**Calculated minimum optical phonon frequency, bulk modulus, formation energy and maximum zone-centre phonon frequency without LO shift for crystals of space group Pmm2**

The table below lists the minimum optical phonon frequency, bulk modulus, formation energy and maximum zone-centre phonon frequency without LO shift of 9 crystals of space group Pmm2, calculated with PBE in VASP.

```
crystal	min. optical phonon at Γ (cm⁻¹)	bulk modulus (GPa)	formation energy (eV/atom)	max. phonon at Γ, no LO shift (cm⁻¹)
CuIrW2	81.0	282.6	0.02	223.1
CaCdAsBr	29.6	17.4	-0.90	234.8
NiCuIrRu	114.8	237.9	0.07	239.4
GaTlAsP	47.0	52.9	-0.07	291.4
AlGaIn2As4	52.9	54.5	-0.31	327.4
CoNiSiGe	146.5	164.2	-0.29	358.0
Ba2Li2AsP	57.8	36.0	-0.92	359.0
Al3AsP2	76.0	77.4	-0.58	439.2
MnIrB4	138.6	285.9	-0.27	892.1
```

At one end of the formation energy range stands NiCuIrRu with 0.07 eV/atom. At the other end stands Ba2Li2AsP with -0.92 eV/atom. A higher formation energy mostly goes with a higher bulk modulus in this table. The trend does not hold for every pair. NiCuIrRu has the higher formation energy (0.07 eV/atom against -0.27 eV/atom), yet its bulk modulus is lower than that of MnIrB4 (237.9 GPa against 285.9 GPa).